Maximum shift of a host atom and maximum gap near the Fermi level of point defects in crystals that contain tellurium

We calculated the maximum shift of a host atom and maximum gap near the Fermi level of 12 point defects in crystals that contain tellurium. The method was PBE+D3(BJ), and the program was the unnamed code.

| crystal | crystal structure | defect | max. shift of a host atom (Å) | max. gap near the Fermi level (eV) |
|---|---|---|---|---|
| Mo2TeSe2S | P3m1 | Te-on-Se antisite (site 1 of 2), cell of 24 atoms | 0.045 | 0.46 |
| Bi2Te3 | R-3m | Bi-on-Te antisite (6-fold site), cell of 35 atoms | 0.052 | 0.28 |
| BiSb3Te5Se | Cm | Sb-on-Te antisite (site 2 of 5), cell of 30 atoms | 0.098 | 0.20 |
| As2Te3 | C2/m | Te vacancy (site 1 of 3), cell of 29 atoms | 0.108 | 0.26 |
| Sb2Te2S | R3m | Te vacancy (3-fold site), cell of 34 atoms | 0.183 | 0.21 |
| GaIn3Te2Se2 | P3m1 | Ga interstitial, cell of 33 atoms | 0.188 | 0.33 |
| GaIn3TeSe3 | P3m1 | Ga interstitial, cell of 33 atoms | 0.191 | 0.47 |
| Ga3InTe2Se2 | P3m1 | Ga interstitial, cell of 33 atoms | 0.251 | 0.38 |
| In4TeSeS2 | P3m1 | Te vacancy, −1.5% biaxial strain in the (0001) plane, cell of 31 atoms | 0.361 | 0.53 |
| Ga9In3Te2SeS9 | P31m | In interstitial, cell of 25 atoms | 0.442 | 0.62 |
| In2TeSe | Cm | Te vacancy (site 1 of 4), cell of 31 atoms | 0.938 | 0.62 |
| Al2TeSe | R3m | Al interstitial, cell of 53 atoms | 1.647 | 0.69 |

The maximum shift of a host atom is largest for the Al interstitial in Al2TeSe (1.647 Å) and smallest for the Te-on-Se antisite in Mo2TeSe2S (0.045 Å). As a rule, the maximum gap near the Fermi level is larger where the maximum shift of a host atom is larger. The rule does not always hold. Compare the Te vacancy in Sb2Te2S and the Te-on-Se antisite in Mo2TeSe2S: maximum shift of a host atom 0.183 Å and 0.045 Å, maximum gap near the Fermi level 0.21 eV and 0.46 eV. Here the crystal with the larger maximum shift of a host atom has the smaller maximum gap near the Fermi level, against the trend.